# Defect formation energy, gap between filled and empty levels and maximum shift of a host atom across point defects in crystals that contain tellurium

This table brings together 10 point defects in crystals that contain tellurium and reports their defect formation energy, gap between filled and empty levels and maximum shift of a host atom, which we compute with PBE+D3(BJ) in GPAW.

| crystal | crystal structure | defect | defect formation energy (eV) | gap between filled and empty levels (eV) | max. shift of a host atom (Å) |
|---|---|---|---|---|---|
| Ga4Te2SeS | P3m1 | S-on-Te antisite (site 2 of 2), cell of 32 atoms | -0.91 | 0.45 | 0.087 |
| GaGeTe | R-3m | Te-on-Ge antisite, cell of 24 atoms | 1.37 | 0.00 | 0.302 |
| Mo2TeSe2S | P3m1 | Se vacancy (site 1 of 2), cell of 23 atoms | 3.24 | 0.00 | 0.053 |
| WMoTeS3 | P3m1 | Mo-on-W antisite, cell of 24 atoms | -0.43 | 0.25 | 0.010 |
| Ga5InTe6 | Cm | In-on-Ga antisite (site 2 of 5), cell of 36 atoms | 0.23 | 0.70 | 0.201 |
| Ga2TeS | P-6m2 | Ga interstitial, +1.5% biaxial strain in the (0001) plane, cell of 33 atoms | 1.02 | 0.00 | 0.242 |
| Al4TeSe2S | P3m1 | Se-on-S antisite, cell of 32 atoms | 0.40 | 0.60 | 0.063 |
| WMo3Te2Se3S3 | Pm | Se vacancy (site 3 of 3), cell of 23 atoms | 3.19 | 0.00 | 0.050 |
| Ga8TeSe7 | P3m1 | Se vacancy (site 5 of 7), cell of 47 atoms | 2.95 | 0.15 | 0.375 |
| Ga2TeSe | R3m | Ga vacancy (next to 1 Ga and 3 Te), cell of 27 atoms | 2.15 | 0.00 | 1.460 |

A higher defect formation energy usually goes with a smaller gap between filled and empty levels, although the trend is not strict. One exception involves the Se vacancy in Ga8TeSe7 and the Ga interstitial in Ga2TeS. Although the Se vacancy in Ga8TeSe7 has the higher defect formation energy, with 2.95 eV against 1.02 eV, its gap between filled and empty levels of 0.15 eV is larger than that of the Ga interstitial in Ga2TeS, 0.00 eV. The comparison of the In-on-Ga antisite in Ga5InTe6 with the S-on-Te antisite in Ga4Te2SeS gives a further counterexample. Here the In-on-Ga antisite in Ga5InTe6 has the higher defect formation energy (0.23 eV against -0.91 eV), and its gap between filled and empty levels nonetheless is larger (0.70 eV against 0.45 eV). All defects here are neutral. Their energies assume that atoms are exchanged with the pure elements.